**Crystals of space group P3m1: density, volume per atom and formation energy**

The table lists the density, volume per atom and formation energy of 8 crystals of space group P3m1. All values were calculated with PBE in GPAW 26.7.0.

```
crystal	density (g/cm³)	volume per atom (Å³)	formation energy (eV/atom)
CuBiTe2	6.51	33.6	-0.0050
Sr2AlIn2Pb	5.75	30.8	-0.3529
MgZnBeTe3	4.65	28.7	-0.5139
Si3Ge4Sn	4.29	23.9	0.0727
Ag3Au7Sn2Bi3	11.94	23.8	0.0143
Zr2Ge3Pb4C3	7.59	23.1	0.5679
Si4Ge5Pb2C	5.42	23.0	0.4243
CuAu2Sn	12.53	19.1	0.1033
```

There is a tendency for the formation energy to decrease as the volume per atom increases. The tendency does not hold for CuBiTe2 and MgZnBeTe3. Although the volume per atom of CuBiTe2 is larger (33.6 Å³ against 28.7 Å³), its formation energy is higher (-0.0050 eV/atom against -0.5139 eV/atom). For the 3 crystals that contain germanium, the mean formation energy is 0.3550 eV/atom, against -0.1508 eV/atom for the rest. The calculations say nothing about whether each of these crystals can be made. Some are known only on paper.